So far, 10 crystals of three elements have been calculated with rev-vdW-DF2 in VASP, and their mean nearest-neighbour distances are listed in the table. As for the mean atomic mass, it is given by the formula rather than computed.

```
crystal   structure  mean atomic mass (u)  mean nearest-neighbour distance (Å)
TiSi2C3        P3m1                    23                                1.853
NiSbS3         C2/m                    55                                2.357
TiSiS2         Pmm2                    35                                2.470
HfGeCl6        R-3m                    58                                2.486
ReMoSe4          Cm                   100                                2.523
NbSnS4        P-3m1                    57                                2.537
CrFeBr4          Cm                    71                                2.572
HfPtSe4        P2/m                   115                                2.584
ZnPbSe2        P3m1                   108                                2.589
Sc2SnTe4        R3m                   103                                2.900
```

As a rule, a larger mean nearest-neighbour distance goes along with a higher mean atomic mass in this table. The trend does not hold for Sc2SnTe4 and HfPtSe4. Although Sc2SnTe4 has the larger mean nearest-neighbour distance (2.900 Å against 2.584 Å), its mean atomic mass is lower: 103 u against 115 u. Ranked by mean nearest-neighbour distance, Sc2SnTe4 stands at the top with 2.900 Å and TiSi2C3 at the bottom with 1.853 Å. For HfGeCl6 and ReMoSe4, the mean nearest-neighbour distance is about the same (2.486 Å, 2.523 Å), while the mean atomic mass differs clearly (58 u, 100 u).